### Films with (100) faces: minimum direct gap, electron affinity and ionisation energy

This table lists 10 films with (100) faces. For each one it gives the minimum direct gap, electron affinity and ionisation energy. All values were calculated with WC in GPAW. Structures first, then these numbers. The structures were relaxed with r2SCAN.

```
crystal         crystal structure    film  minimum direct gap (eV)  electron affinity (eV)  ionisation energy (eV)
TiWO5(100)                 Pmn2_1   3.8 Å                     2.57                     4.3                   6.856
TiO2(100)                  rutile   6.9 Å                     2.14                     5.6                   7.756
MgZn2Te3(100)                Imm2   8.7 Å                     2.05                     3.4                   5.436
MgHg2Te3(100)               I-4m2   6.9 Å                     1.07                     4.0                   5.070
GaTlSe2(100)               I4/mcm   4.0 Å                     0.84                     4.6                   5.416
RbO(100)                     Immm   6.2 Å                     0.83                     1.2                   2.043
Ga3In2Sb5(100)               Imm2   8.9 Å                     0.81                     3.8                   4.485
Ag2S3(100)                   Fdd2   9.0 Å                     0.81                     4.7                   5.511
Al4InSb4P(100)                I-4  19.2 Å                     0.73                     4.2                   4.853
Ga5Sb3As2(100)               Imm2   6.3 Å                     0.45                     4.5                   4.749
```

For the minimum direct gap, the two ends are TiWO5(100) at 2.57 eV and Ga5Sb3As2(100) at 0.45 eV. Put the minimum direct gap next to the ionisation energy. Mostly, when one goes up, so does the other. But look at MgHg2Te3(100) and Ag2S3(100). MgHg2Te3(100) has the larger minimum direct gap, 1.07 eV against 0.81 eV. Yet its ionisation energy is lower: 5.070 eV against 5.511 eV. There are 3 crystals here that contain oxygen. On average their minimum direct gap is 1.85 eV, against 0.97 eV for the remaining ones.